### Crystals that contain tin, calculated elastic constant C33, mean nearest-neighbour distance and Young's modulus

The elastic constant C33, mean nearest-neighbour distance and Young's modulus below were calculated for 16 crystals that contain tin with r2SCAN, using the unnamed plane-wave code.

\begin{tabular}{lrrr}
\hline
crystal & C33 (GPa) & mean nearest-neighbour distance (Å) & Young's modulus (GPa) \\
\hline
SnSe (P4\_2/mmc) & 135.06 & 2.8077 & 19.7 \\
HfSi2SnO8 (I-4m2) & 480.30 & 1.7053 & 275.4 \\
SnN3 (R-3m) & 215.01 & 1.6766 & 142.4 \\
Ni2CuSn3 (R-3c) & 175.27 & 2.5438 & 128.0 \\
SrSn2PbO6 (P4/mmm) & 313.58 & 2.1992 & 244.5 \\
BaCaSn2O6 (P4/mmm) & 312.72 & 2.1909 & 238.9 \\
Si4SnC5 (I-4m2) & 360.93 & 1.9234 & 395.4 \\
CuAuSn2 (P-3m1) & 168.59 & 2.6828 & 86.1 \\
CuAg2Sn (I-4m2) & 112.01 & 2.8748 & 55.0 \\
MgSn2Sb2 (R-3m) & 62.13 & 2.9726 & 63.6 \\
Ir3Sn2S2 (R-3m) & 225.35 & 2.4564 & 170.9 \\
GeSn4Te5 (R-3m) & 72.65 & 3.1329 & 79.3 \\
BaSnO2 (P4mm) & 35.00 & 2.3122 & 60.5 \\
Zn2SiSnO6 (R3) & 329.17 & 1.8695 & 286.1 \\
IrSn (P6/mmm) & 324.18 & 2.7275 & 221.8 \\
SiSn (NiAs type) & 120.37 & 2.8281 & 70.4 \\
\hline
\end{tabular}

A higher elastic constant C33 tends to go with a higher Young's modulus. Compare SnSe with MgSn2Sb2. With 135.06 GPa, SnSe has the higher elastic constant C33 (against 62.13 GPa), yet its Young's modulus of 19.7 GPa is lower than the 63.6 GPa of MgSn2Sb2. Mean Young's modulus: 256.8 GPa for the 4 crystals that contain silicon, 125.9 GPa for the rest.